The following table gives work function, mean nearest-neighbour distance and density of states near the Fermi level for 19 films that contain silver. Each value is a calculated one. The method is LDA, and the program is VASP 6.6.1.

| crystal | crystal structure | film | work function (eV) | mean nearest-neighbour distance (Å) | DOS within 0.2 eV of the Fermi level (states/eV per atom) |
|---|---|---|---|---|---|
| MgAg(11-20) | R-3m | 7.5 Å | 3.965 | 2.7770 | 0.42 |
| Li3Ag2(11-20) | – | 8 Å, Ag at the surface | 4.332 | 2.5456 | 0.35 |
| Ti2Ag(001) | I4/mmm | 5.9 Å | 4.354 | 2.8029 | 2.09 |
| ZrTiAg(001) | – | 12 Å, Zr at the surface | 4.414 | 2.8080 | 1.11 |
| HfTiAg(001) | – | 12 Å, Hf at the surface | 4.451 | 2.8095 | 1.08 |
| AgAuSn2(10-10) | P-3m1 | 14.9 Å | 4.469 | 2.7500 | 0.42 |
| MgAg2(001) | Immm | 4.4 Å | 4.505 | 2.7995 | 0.34 |
| CoAg(11-20) | WC type | 5.3 Å | 4.672 | 2.3692 | 1.09 |
| CoAgSb2(10-10) | P-3m1 | 13.9 Å | 4.735 | 2.5514 | 0.62 |
| Ni2CuAg(001) | – | 8 Å, Ag at the surface | 4.743 | 2.4074 | 1.07 |
| AgAuSiSn(10-10) | – | 7 Å, Si at the surface | 4.759 | 2.5955 | 0.36 |
| AgAuPdSn(10-10) | – | 7 Å, Pd at the surface | 4.834 | 2.6305 | 0.40 |
| CoCuAg(110) | I4mm | 5.5 Å | 4.921 | 2.4539 | 1.29 |
| AgPtMo2(001) | – | 10 Å, Ag at the surface | 5.224 | 2.6884 | 1.06 |
| AgIrRu2(110) | – | 8 Å, Ag at the surface | 5.226 | 2.6052 | 1.22 |
| Ag2F(10-10) | CdI2 type | 12.5 Å | 5.350 | 2.3346 | 0.11 |
| Ag2Au(001) | – | 12 Å, Au at the surface | 5.450 | 2.8262 | 0.26 |
| AgW2(001) | Fmmm | 20.8 Å | 5.924 | 2.6714 | 0.73 |
| Ag2Pt(001) | – | 12 Å, Pt at the surface | 6.139 | 2.7918 | 0.67 |

Ag2Pt(001) has the largest work function in the table, 6.139 eV. MgAg(11-20) has the smallest, 3.965 eV. There is no clear trend between the mean nearest-neighbour distance and the work function among these crystals. Compare MgAg(11-20) and Ag2Pt(001). Their mean nearest-neighbour distance is almost equal, at 2.7770 Å and 2.7918 Å. Their work function differs, at 3.965 eV and 6.139 eV.